# Calculated maximum gap near the Fermi level and change in volume per atom for point defects in crystals that contain oxygen

The table below lists the maximum gap near the Fermi level and change in volume per atom of 9 point defects in crystals that contain oxygen, all calculated with PBEsol in Quantum ESPRESSO 7.5.

| crystal | crystal structure | defect | max. gap near the Fermi level (eV) | change in volume (%) |
|---|---|---|---|---|
| KLaO2 | R-3m | Hf-doped, cell of 28 atoms | 3.71 | -3.727 |
| BaTiO3 | R3m | V-doped, cell of 35 atoms | 1.72 | -1.385 |
| TaAlO4 | Cmmm | W-doped, cell of 24 atoms | 1.07 | -0.859 |
| LaAlO3 | R-3c | Hf-doped, cell of 40 atoms | 4.05 | -0.675 |
| MgZn2O3 | P3m1 | Al-doped, cell of 36 atoms | 1.05 | 0.089 |
| Mg4Zn3O7 | R3m | 14.3% N | 1.41 | 0.630 |
| TiO2 | Pnma | 6.25% F | 2.90 | 2.003 |
| MgZnAl4O8 | F-43m | Cl-doped, cell of 28 atoms | 3.92 | 6.033 |
| Mg4ZnO5 | C2/m | 20% F | 1.80 | 8.601 |

In this set, knowing the maximum gap near the Fermi level doesn't tell you much about the change in volume per atom. Of all the crystals listed, Hf-doped LaAlO3 has the largest maximum gap near the Fermi level and Al-doped MgZn2O3 the smallest maximum gap near the Fermi level: 4.05 eV and 1.05 eV, respectively.